Crystals of space group P4/mmm that contain oxygen compared by band gaps

We calculate the band gaps of 8 crystals of space group P4/mmm that contain oxygen. We use PW91 and run the calculations in FLEUR. The table below shows the results. Before these calculations we relax all structures with PBEsol. The column of mean atomic mass needs no calculation. The formula determines it.

| crystal | band gap (eV) | mean atomic mass (u) |
|---|---|---|
| Ba2ZrHfO6 | 3.384 | 64.04 |
| HfSnPb2O6 | 2.515 | 80.76 |
| ZrSnPb2O6 | 2.422 | 72.03 |
| BaHfAl2O6 | 2.165 | 46.58 |
| Ba2TiSnO6 | 1.898 | 53.72 |
| TiSnPb2O6 | 1.858 | 67.70 |
| Sr2ZrRuO6 | 0.000 | 46.35 |
| ZnCdCu2O4 | 0.000 | 46.11 |

As a rule, a larger band gap comes with a higher mean atomic mass. The rule is a tendency, not a law. An exception is Ba2ZrHfO6 against ZrSnPb2O6. Its band gap is larger (3.384 eV against 2.422 eV), yet its mean atomic mass is lower (64.04 u against 72.03 u). The 3 crystals that contain hafnium have a mean band gap of 2.688 eV. The others have a mean of 1.236 eV.